# A comparison of maximum gap near the Fermi level, maximum atomic spin moment and distance to the site's neighbours across point defects in crystals that contain chlorine

Here we consider 9 point defects in crystals that contain chlorine and report their maximum gap near the Fermi level, maximum atomic spin moment and distance to the site's neighbours, which were calculated at the PBE+D3(BJ) level with VASP.

```
crystal,crystal structure,defect,max. gap near the Fermi level (eV),max. spin moment of an atom (μB),mean distance to neighbours (Å)
BeCl2,Ibam,12.5% Se,4.302,0.5,2.2066
MgCl2,R-3m,"3.12% Se, +2% biaxial strain in the (0001) plane",3.706,0.5,2.6140
AlClO,Pmmn,"P-doped, cell of 24 atoms",3.044,0.3,2.3971
CuCl2,C2/m,16.7% Au,2.933,0.5,2.3372
HfCl4,P2/c,"S-doped, cell of 30 atoms",2.679,0.5,2.5751
CdCl2,R-3m,25% Sb,1.774,0.4,2.8778
ZrNCl,R-3m,"Se-doped, cell of 24 atoms",1.539,0.3,2.9987
MnCl2,P4_2/nmc,"In-doped, cell of 24 atoms",0.904,4.3,2.5968
CuBiSCl2,Cmcm,16.7% Sn,0.839,0.1,2.9802
```

A larger maximum gap near the Fermi level generally goes along with a smaller distance to the site's neighbours in this set. Not every pair follows this pattern. Although MgCl2 with 3.12% Se has a larger maximum gap near the Fermi level than CuCl2 with 16.7% Au, 3.706 eV versus 2.933 eV, its distance to the site's neighbours of 2.6140 Å is larger than that of CuCl2 with 16.7% Au, which is 2.3372 Å. Among these crystals, Se-doped ZrNCl has the largest distance to the site's neighbours, at 2.9987 Å, while BeCl2 with 12.5% Se has the smallest, at 2.2066 Å.